### Electron affinity, band gap and ionisation energy of sheets that contain tellurium

This page collects electron affinity, band gap and ionisation energy for 7 sheets that contain tellurium. All values come from PBEsol calculations in GPAW. We relax the crystal structures with rev-vdW-DF2 before these calculations.

```
crystal                       form  electron affinity (eV)  band gap (eV)  ionisation energy (eV)
SnBiSbTe4  turned 180°, Te over Sb                   4.406           0.44                     4.8
WMoTe2Se2             single layer                   3.685           1.27                     5.0
GeBiSbTe4             single layer                   4.255           0.85                     5.1
WMoTe3Se                  2 layers                   3.723           0.88                     4.6
WMoTe4                    2 layers                   3.767           0.97                     4.7
WTe2        turned 180°, Te over W                   3.683           1.04                     4.7
MoTe2                     4 layers                   4.053           0.76                     4.8
```

For band gap, the values run between 0.44 eV for SnBiSbTe4 and 1.27 eV for WMoTe2Se2. The table shows a tendency for electron affinity to fall where band gap rises. Compare WMoTe2Se2 with WTe2: WMoTe2Se2 has the larger band gap, 1.27 eV against 1.04 eV, while its electron affinity of 3.685 eV is larger than the 3.683 eV of WTe2. On average, the band gap comes to 1.04 eV for the 4 crystals that contain tungsten and to 0.68 eV for the rest.